# Computed Fermi velocities: crystals of three elements

For 7 crystals of three elements, Fermi velocities were calculated with PBEsol, using VASP. Before these calculations, each structure was relaxed with PBE. Mean atomic masses come from the formulas, not from the calculations.

| crystal | structure | mean Fermi velocity (×10⁵ m/s) | mean atomic mass (u) |
|---|---|---|---|
| LiNiO2 | R-3m | 1.603 | 24 |
| TiNbP2 | Imm2 | 2.011 | 51 |
| SbBrO2 | P4/mmm | 2.384 | 58 |
| FeCoPd | I4mm | 2.959 | 74 |
| Hg2PCl | R3m | 3.208 | 117 |
| LiTlRu2 | I4/mmm | 3.669 | 103 |
| SiSn2C | Pmm2 | 6.042 | 69 |

Crystals with a higher Fermi velocity mostly have a higher mean atomic mass as well. An exception: SiSn2C has a higher Fermi velocity than Hg2PCl (6.042 ×10⁵ m/s against 3.208 ×10⁵ m/s), while its mean atomic mass is lower (69 u against 117 u). The Fermi velocity is highest for SiSn2C, at 6.042 ×10⁵ m/s, and lowest for LiNiO2, at 1.603 ×10⁵ m/s.